# Point defects in crystals that contain oxygen, maximum atomic spin moment and maximum gap near the Fermi level from calculation

This table gives maximum atomic spin moment and maximum gap near the Fermi level for 7 point defects in crystals that contain oxygen, all values calculated with r2SCAN+rVV10 in VASP. Structures had previously been relaxed with PBEsol.

```
crystal     crystal structure                                      defect  max. spin moment of an atom (μB)  max. gap near the Fermi level (eV)
GeSn3O8                  Pmmm  Sn vacancy (site 2 of 3), cell of 23 atoms                               0.5                                 1.2
Al2O3                    R-3c                  Ge-doped, cell of 40 atoms                               0.4                                 3.9
TiSiO4                   P321                  Ga-doped, cell of 36 atoms                               0.1                                 3.9
AlGaO3                      –           Hg-doped, sheet, cell of 35 atoms                               0.1                                 2.0
La2Ti2SiO9               C2/m  La vacancy (7-fold site), cell of 27 atoms                               0.7                                 1.3
Mg2Ti3O8               P6_3mc                  Bi-doped, cell of 26 atoms                               0.2                                 1.8
GeNi2O4                spinel            H interstitial, cell of 29 atoms                               1.6                                 1.7
```

Maximum gap near the Fermi level and maximum atomic spin moment tend to move in opposite directions, a larger maximum gap near the Fermi level mostly going with a smaller maximum atomic spin moment. The H interstitial in GeNi2O4 departs from this: its maximum gap near the Fermi level is larger than that of the Sn vacancy in GeSn3O8 (1.7 eV against 1.2 eV), yet its maximum atomic spin moment is larger (1.6 μB against 0.5 μB).